We calculate the mean nearest-neighbour distance and density of states near the Fermi level of 7 crystals of three elements with PBE, using CP2K, and collect the results in the table below.

| crystal | mean nearest-neighbour distance (Å) | DOS within 0.2 eV of the Fermi level (states/eV per atom) |
|---|---|---|
| Hf2Si3Ge (C2) | 2.659 | 0.307 |
| TiAlIr (P3m1) | 2.676 | 1.046 |
| NaCuSn (P6_3/mmc) | 2.889 | 0.363 |
| WCS (C2/m) | 2.073 | 0.407 |
| ZnAl4Pd (I422) | 2.626 | 0.365 |
| Ir3Te5Se (Cm) | 2.636 | 0.210 |
| TiAlRu2 (Heusler) | 2.642 | 0.906 |

With 2.889 Å, NaCuSn tops the table in mean nearest-neighbour distance, and WCS comes last with 2.073 Å. Knowing the mean nearest-neighbour distance of a crystal here says little about its density of states near the Fermi level.